# Crystals of the NiAs type and their Fermi velocity and density of states near the Fermi level

We ran SCAN calculations in VASP for 10 crystals of the NiAs type. The table shows the resulting Fermi velocity and density of states near the Fermi level. We did not relax the structures with the same method. The relaxation was done before, with PBE. Note the difference: the mean atomic mass is not computed. It is fixed by the formula.

```
crystal  mean Fermi velocity (×10⁵ m/s)  mean atomic mass (u)  DOS within 0.2 eV of the Fermi level (states/eV per atom)
FeSe                                2.7                    67                                                       1.04
TiAs                                2.8                    61                                                       0.79
ScTe                                3.1                    86                                                       0.76
VSe                                 4.0                    65                                                       0.25
NiSe                                4.1                    69                                                       0.63
MnAs                                5.6                    65                                                       0.43
TcN                                 5.6                    56                                                       0.62
NiAs                                5.8                    67                                                       0.53
MoN                                 7.2                    55                                                       0.46
PdGe                                8.8                    90                                                       0.38
```

Compare the Fermi velocity and density of states near the Fermi level columns. Mostly, where the Fermi velocity is higher, the density of states near the Fermi level is lower. Compare NiAs (Fermi velocity 5.8 ×10⁵ m/s, density of states near the Fermi level 0.53 states/eV per atom) with VSe (Fermi velocity 4.0 ×10⁵ m/s, density of states near the Fermi level 0.25 states/eV per atom). NiAs has the higher Fermi velocity, yet the higher density of states near the Fermi level.